Bulk modulus, elastic constant C44 and c-axis Drude plasma energy in a set of crystals that contain copper

We calculated the bulk modulus, elastic constant C44 and c-axis Drude plasma energy of 8 crystals that contain copper with PBEsol, using VASP. The results are summarized in the table.

\begin{tabular}{lrrr}
\hline
crystal & bulk modulus (GPa) & C44 (GPa) & c-axis Drude plasma energy (eV) \\
\hline
TiCuW (P4/nmm) & 196.8 & 86.75 & 3.65 \\
Al4CuW (I4/mmm) & 115.6 & 80.52 & 4.79 \\
CuPtIrRu (P4mm) & 280.4 & 155.60 & 5.04 \\
CuAgGe2 (P-3m1) & 93.5 & 34.45 & 6.20 \\
In2CuAu (P-3m1) & 87.8 & 37.00 & 7.70 \\
Al2Cu (I4/mcm) & 108.7 & 28.70 & 9.11 \\
ZnCu (NiAs type) & 131.4 & 51.45 & 9.33 \\
Ga2InCu (P4/mmm) & 67.6 & 0.75 & 10.89 \\
\hline
\end{tabular}

The c-axis Drude plasma energy is highest for Ga2InCu and lowest for TiCuW, with values of 10.89 eV and 3.65 eV. On the whole, the c-axis Drude plasma energy and the elastic constant C44 move in opposite directions: a higher c-axis Drude plasma energy mostly goes with a lower elastic constant C44. For ZnCu and CuAgGe2, the relation is reversed. The c-axis Drude plasma energy of ZnCu is higher (9.33 eV against 6.20 eV), but its elastic constant C44 is higher (51.45 GPa against 34.45 GPa).